### Table of computed mean nearest-neighbour distance and density for crystals of four elements

We compute the mean nearest-neighbour distance and density of 11 crystals of four elements with r2SCAN, using VASP, and collect the results in the table below. The mean atomic mass column reflects the composition only and is not a result of the calculations.

```
crystal             mean atomic mass (u)  mean nearest-neighbour distance (Å)  density (g/cm³)
TiCuPtW (P4mm)                       123                               2.6474           13.725
InNiAuSn (P3m1)                      122                               2.6276           10.369
Hf2Ti2NbN5 (Imm2)                     62                               2.1771            9.608
LiScPb2O6 (P-31m)                     56                               2.0871            7.347
MgZnSn2O4 (Cmmm)                      49                               2.1428            5.922
CsLaNb2O7 (P4/mmm)                    52                               2.1129            5.474
Al3GaSb3As (Pm)                       74                               2.5710            4.437
Sr2Ca2InBi (Pmm2)                     97                               3.2976            4.278
ScAl2GaN4 (P-42m)                     28                               1.9381            4.002
Al3In2P4N (R3m)                       45                               2.2811            3.667
Rb2Sr8Si3S5 (Fmm2)                    62                               2.8613            3.260
```

A larger mean nearest-neighbour distance mostly goes with a higher mean atomic mass in this set. Al3In2P4N and LiScPb2O6 illustrate a departure: the mean nearest-neighbour distance is 2.2811 Å for Al3In2P4N and 2.0871 Å for LiScPb2O6, but the mean atomic mass of Al3In2P4N (45 u) is lower than that of LiScPb2O6 (56 u).

We find a further counterexample in Sr2Ca2InBi and TiCuPtW. With 3.2976 Å, Sr2Ca2InBi has the larger mean nearest-neighbour distance, while TiCuPtW reaches 2.6474 Å. The mean atomic mass of Sr2Ca2InBi, however, is lower, at 97 u compared with 123 u for TiCuPtW. With 3.2976 Å, Sr2Ca2InBi reaches the largest mean nearest-neighbour distance of the set. ScAl2GaN4 marks the other end with 1.9381 Å.